VASP calculations with PBEsol gave the density of states near the Fermi level and maximum atomic spin moment of the 7 point defects in crystals that contain germanium tabulated below.

```
crystal,crystal structure,defect,DOS within 0.4 eV of the Fermi level (states/eV per atom),max. spin moment of an atom (μB)
MgFe4GeO8,F-43m,"Fe vacancy, cell of 27 atoms",0.508,3.87
Fe3Ge,P6_3/mmc,"Co-doped, cell of 24 atoms",0.895,2.12
MnCoGe2,P6/mmm,"Ir-doped, cell of 36 atoms",0.653,1.90
MnAlGe,P4/nmm,12.5% Sn,0.550,1.86
Mn3Ge,Cu3Au type,12.5% Si,1.081,1.71
VGe3,Pm-3n,12.5% Hf,0.689,1.49
Ni8Ge,I4/mmm,"H interstitial, cell of 28 atoms",1.386,0.32
```

The density of states near the Fermi level ranges from 0.508 states/eV per atom for the Fe vacancy in MgFe4GeO8 to 1.386 states/eV per atom for the H interstitial in Ni8Ge. Maximum atomic spin moment and density of states near the Fermi level tend to run opposite ways: a larger maximum atomic spin moment mostly means a lower density of states near the Fermi level. Co-doped Fe3Ge and MnAlGe with 12.5% Sn run against the tendency. Co-doped Fe3Ge has the larger maximum atomic spin moment, 2.12 μB against 1.86 μB, yet the higher density of states near the Fermi level, 0.895 states/eV per atom against 0.550 states/eV per atom.